For 9 crystals of space group P-3m1, the mean nearest-neighbour distance, density and density of states near the Fermi level below were calculated with MS-PBEl using VASP.

```
crystal,mean nearest-neighbour distance (Å),density (g/cm³),DOS within 0.2 eV of the Fermi level (states/eV per atom)
In3Au2,2.8087,10.72,0.36
RuMo,2.6770,11.17,1.01
PdRu,2.6575,12.23,1.28
Ir3Si2,2.4176,15.03,0.20
Pt3Si2,2.4598,13.59,0.38
Pd3Si2,2.4808,8.39,0.48
Ru3Si2,2.4289,8.64,1.01
In3Ir2,2.7230,12.53,0.59
IrRu,2.6508,17.76,0.93
```

The mean nearest-neighbour distance is largest for In3Au2 and smallest for Ir3Si2, at 2.8087 Å and 2.4176 Å. The mean nearest-neighbour distance shows no clear dependence on the density of states near the Fermi level in these data.